The mean nearest-neighbour distance and density given below for 14 crystals of space group Cmmm were obtained from SevenNet-0 calculations performed with SevenNet. The mean atomic mass requires no calculation, being determined by the composition of each crystal.

```json
[
  {"crystal": "TiNb", "mean nearest-neighbour distance (Å)": 2.804, "mean atomic mass (u)": 70, "density (g/cm³)": 6.61},
  {"crystal": "NbSiO4", "mean nearest-neighbour distance (Å)": 1.832, "mean atomic mass (u)": 31, "density (g/cm³)": 5.17},
  {"crystal": "GePbO4", "mean nearest-neighbour distance (Å)": 1.973, "mean atomic mass (u)": 57, "density (g/cm³)": 7.87},
  {"crystal": "Hf3SiO8", "mean nearest-neighbour distance (Å)": 1.935, "mean atomic mass (u)": 58, "density (g/cm³)": 8.33},
  {"crystal": "VInO4", "mean nearest-neighbour distance (Å)": 1.941, "mean atomic mass (u)": 38, "density (g/cm³)": 5.39},
  {"crystal": "MgAl3", "mean nearest-neighbour distance (Å)": 2.903, "mean atomic mass (u)": 26, "density (g/cm³)": 2.45},
  {"crystal": "NbMo", "mean nearest-neighbour distance (Å)": 2.788, "mean atomic mass (u)": 94, "density (g/cm³)": 9.22},
  {"crystal": "CrW2O9", "mean nearest-neighbour distance (Å)": 1.894, "mean atomic mass (u)": 47, "density (g/cm³)": 5.19},
  {"crystal": "TiMnO4", "mean nearest-neighbour distance (Å)": 1.930, "mean atomic mass (u)": 28, "density (g/cm³)": 4.52},
  {"crystal": "FeNi6Cu", "mean nearest-neighbour distance (Å)": 2.490, "mean atomic mass (u)": 59, "density (g/cm³)": 8.89},
  {"crystal": "InAu3BiSb", "mean nearest-neighbour distance (Å)": 2.869, "mean atomic mass (u)": 173, "density (g/cm³)": 11.40},
  {"crystal": "Te2SO9", "mean nearest-neighbour distance (Å)": 1.798, "mean atomic mass (u)": 36, "density (g/cm³)": 4.44},
  {"crystal": "TiV3O8", "mean nearest-neighbour distance (Å)": 1.948, "mean atomic mass (u)": 27, "density (g/cm³)": 4.35},
  {"crystal": "ZrHfO4", "mean nearest-neighbour distance (Å)": 2.103, "mean atomic mass (u)": 56, "density (g/cm³)": 7.09}
]
```

On the whole, the density tends to be higher where the mean atomic mass is higher. TiNb and GePbO4 depart from this trend: TiNb has the higher mean atomic mass (70 u against 57 u), yet its density is lower (6.61 g/cm³ against 7.87 g/cm³). TiNb has heavier atoms than GePbO4 but is nonetheless less dense. The explanation lies in the volume per atom, 17.691 Å³ against 12.090 Å³, as density is obtained by dividing the mean atomic mass by this volume. The density ranges from 2.45 g/cm³ for MgAl3 to 11.40 g/cm³ for InAu3BiSb.